Set: 12 crystals that contain carbon. Quantities: band gap, effective electron mass and effective hole mass. Source: mBJ calculations in VASP 6.6.1. Geometry relaxation was done separately, using PBEsol. The mean atomic mass was not computed in these runs. It is set by the composition.

```
crystal    structure  band gap (eV)  mean atomic mass (u)  electron mass (mₑ)  hole mass (mₑ)
Si2CO6            C2          8.607                  18.2                0.60             3.1
Hf2CO6            C2          5.926                  51.7                1.83             2.9
ZnCdC2O6         R-3          5.840                  29.8                0.81             2.0
CdCO3           R-3c          5.515                  34.5                0.66             2.0
SnC2O6            C2          4.560                  26.5                0.86             2.4
Si2SnCO8        Immm          3.838                  26.2                0.44             2.0
SiCO4           Cmmm          3.257                  17.3                0.45             1.9
SiC             P3m1          2.710                  20.0                0.39             0.6
MgAl2C2        P-3m1          2.445                  20.5                0.41             0.7
Si2SnC3        I-4m2          1.903                  35.2                0.33             0.5
Cs4PdPtC4      P-3m1          1.657                  88.1                0.40             0.5
HfHgCO          P3m1          1.299                 101.8                0.44             1.4
```

A larger effective hole mass usually goes with a larger effective electron mass in this table. Compare Si2CO6 and ZnCdC2O6. Si2CO6 has the larger effective hole mass, 3.1 mₑ against 2.0 mₑ. Its effective electron mass, 0.60 mₑ, is still smaller than the 0.81 mₑ of ZnCdC2O6. The effective electron mass spans from 0.33 mₑ for Si2SnC3 to 1.83 mₑ for Hf2CO6. Among the 8 crystals that contain oxygen, the mean effective electron mass is 0.76 mₑ. Among the others it is 0.38 mₑ. Whether each crystal can be made is not known from these calculations. Some are paper structures only.